**Results for crystals of space group P2/m: Fermi velocity and lattice parameter c**

I computed the Fermi velocity and lattice parameter c for 8 crystals of space group P2/m with PBE, using CP2K 2026.2, and collect the results in the following table.

```
crystal  mean Fermi velocity (×10⁵ m/s)   c (Å)
AlCu2Pt                            6.56  4.6133
Ti2CoMo                            2.92  5.1497
TaVRe2                             5.58  5.1656
Ti2FeMo                            3.12  5.1808
TiNb2Re                            3.85  5.2807
HfVMo2                             3.85  5.2918
NbW3                               7.63  5.3209
ScNb3                              3.00  5.6929
```

Knowing the Fermi velocity of a crystal in this table tells me little about its lattice parameter c. In this table NbW3 has the highest Fermi velocity, 7.63 ×10⁵ m/s, and Ti2CoMo the lowest, 2.92 ×10⁵ m/s.